Density and bulk modulus in crystals of three elements

We calculated the density and bulk modulus of 9 crystals of three elements. The method was PBEsol+D3. The program was SIESTA. The results are collected in the table below.

| crystal | density (g/cm³) | bulk modulus (GPa) |
|---|---|---|
| Rb4ClF3 (Pm-3m) | 3.47 | 26.0 |
| MgBe2As2 (P-3m1) | 4.16 | 69.0 |
| MgZnSe2 (R3m) | 4.27 | 58.6 |
| AlCuO2 (R-3m) | 5.19 | 181.9 |
| Ga2TeSe (R3m) | 5.35 | 34.3 |
| ZnSnSe2 (R3m) | 5.49 | 39.1 |
| GaInAs2 (P-4m2) | 5.49 | 57.9 |
| GaInSb2 (P3m1) | 5.65 | 49.4 |
| As2Te2Se (R-3m) | 6.25 | 54.3 |

Which crystal has the highest density? The answer is As2Te2Se, with 6.25 g/cm³. The lowest density is found for Rb4ClF3, with 3.47 g/cm³. Sorting the crystals by density does not sort them by bulk modulus. No clear link between the two appears here.